### Crystals of two elements: net spin moment per atom and density of states near the Fermi level

We compute the net spin moment per atom and density of states near the Fermi level of 19 crystals of two elements with PBEsol, using Quantum ESPRESSO, and collect the results in the table. The column for mean atomic mass follows directly from each formula and involves no calculation of the crystal.

```
crystal              net moment per atom (μB)  mean atomic mass (u)  DOS within 0.2 eV of the Fermi level (states/eV per atom)
FeCo2 (R3m)                             1.903                 57.90                                                       1.01
MnFe3 (P4/mmm)                          1.812                 55.62                                                       1.02
FePd (CsCl type)                        1.702                 81.13                                                       1.45
Co2Pd (P-6m2)                           1.278                 74.76                                                       0.96
FeCu (R-3m)                             1.253                 59.70                                                       0.84
CrFe2 (P-3m1)                           1.235                 54.56                                                       0.98
FeNi3 (P2/m)                            1.136                 57.98                                                       1.08
CoPd (C2/m)                             1.114                 82.68                                                       1.12
Co2Ir (P-3m1)                           1.099                103.36                                                       0.93
Co3Ag2 (R-3m)                           1.035                 78.51                                                       0.85
Ni2Pt (CdI2 type)                       0.543                104.16                                                       1.56
NiPt (P-3m1)                            0.518                126.89                                                       1.86
FeSi (zinc blende)                      0.513                 41.97                                                       1.53
ZrMn2 (cubic Laves)                     0.467                 67.03                                                       1.09
Mn3Ga (I4/mmm)                          0.412                 58.63                                                       0.84
Cu3Ru5 (Im-3m)                          0.380                 87.00                                                       1.46
Mn2Ni (P4/nmm)                          0.303                 56.19                                                       1.34
Fe7Co (P-6m2)                           0.164                 56.23                                                       1.24
NiCu9 (P-6m2)                           0.000                 63.06                                                       0.41
```

Across the table, the net spin moment per atom gives no clear guide to the density of states near the Fermi level. For the 3 crystals that contain palladium, the mean net spin moment per atom is 1.365 μB, while the remaining crystals average 0.798 μB.